Below are 17 sheets that contain selenium. For each one the table gives the mean nearest-neighbour distance, effective electron mass, energy above the bulk and effective hole mass, as calculated with r2SCAN+D3(BJ) in VASP 6.6.1.

| crystal | form | mean nearest-neighbour distance (Å) | electron mass (mₑ) | energy above the bulk (J/m²) | hole mass (mₑ) |
|---|---|---|---|---|---|
| Bi2Te2Se | single layer | 3.017 | 0.109 | 0.31 | 0.340 |
| BiSb5Te7Se2 | 2 layers | 2.958 | 0.125 | 0.30 | 1.089 |
| Sb4Te4SeS | single layer | 2.869 | 0.127 | 0.35 | 0.289 |
| Ga3In3Te2Se4 | 2 layers | 2.563 | 0.164 | 0.25 | 2.346 |
| In6Se5S | 2 layers | 2.614 | 0.182 | 0.26 | 3.675 |
| GaIn3Se3S | 2 layers | 2.536 | 0.183 | 0.26 | 2.771 |
| In6TeSe2S3 | single layer | 2.582 | 0.228 | 0.25 | 0.291 |
| SiSeS | 2 layers | 2.367 | 0.258 | 0.34 | 0.401 |
| SnSe2 | 2 layers | 2.712 | 0.314 | 0.30 | 0.343 |
| GeSn2Se6 | single layer | 2.629 | 0.328 | 0.30 | 0.379 |
| HfSe2 | single layer | 2.666 | 0.361 | 0.33 | 0.196 |
| AlSe | 2 layers | 2.448 | 0.375 | 0.24 | 1.198 |
| ZrHf3Se3S5 | single layer | 2.570 | 0.384 | 0.33 | 0.225 |
| ZrPtSe2S2 | 2 layers | 2.478 | 0.409 | 0.41 | 0.678 |
| WMoSe3S | single layer | 2.468 | 0.427 | 0.44 | 0.509 |
| Ga2SeS | 4 layers | 2.392 | 0.432 | 0.28 | 3.639 |
| WMo2Se3S3 | 2 layers | 2.438 | 0.459 | 0.45 | 1.180 |

A larger effective electron mass mostly comes with a smaller mean nearest-neighbour distance in this table, though not in every case. Exceptions exist. Take SnSe2: its effective electron mass, 0.314 mₑ, is larger than that of Ga3In3Te2Se4, 0.164 mₑ. Yet its mean nearest-neighbour distance, 2.712 Å, is larger than that of Ga3In3Te2Se4, 2.563 Å. Of all entries, WMo2Se3S3 has the largest effective electron mass at 0.459 mₑ, and Bi2Te2Se has the smallest effective electron mass at 0.109 mₑ.